### Calculated effective electron mass, ionisation energy, minimum direct gap and electron affinity for single layers that contain tellurium

For 6 single layers that contain tellurium, the effective electron mass, ionisation energy, minimum direct gap and electron affinity were calculated with PBE in VASP 6.6.1. The results are given below.

| crystal | electron mass (mₑ) | ionisation energy (eV) | minimum direct gap (eV) | electron affinity (eV) |
|---|---|---|---|---|
| WMoTe2Se2 | 0.505 | 4.899 | 1.2 | 3.66 |
| In2Te3 | 0.171 | 4.905 | 0.7 | 4.24 |
| WMoTe2S2 | 0.624 | 4.944 | 1.4 | 3.68 |
| GaGeTe | 0.053 | 5.022 | 0.8 | 4.29 |
| ScSbTe3 | 0.278 | 5.291 | 0.9 | 4.80 |
| Bi5SbTe9 | 0.093 | 5.336 | 1.1 | 4.48 |

The largest and smallest values of minimum direct gap are found for WMoTe2S2 (1.4 eV) and In2Te3 (0.7 eV) respectively. As a rule, the minimum direct gap rises as the effective electron mass rises, although individual crystals deviate. In2Te3 is an exception to this: its effective electron mass is larger than that of GaGeTe (0.171 mₑ against 0.053 mₑ), yet its minimum direct gap is smaller (0.7 eV against 0.8 eV).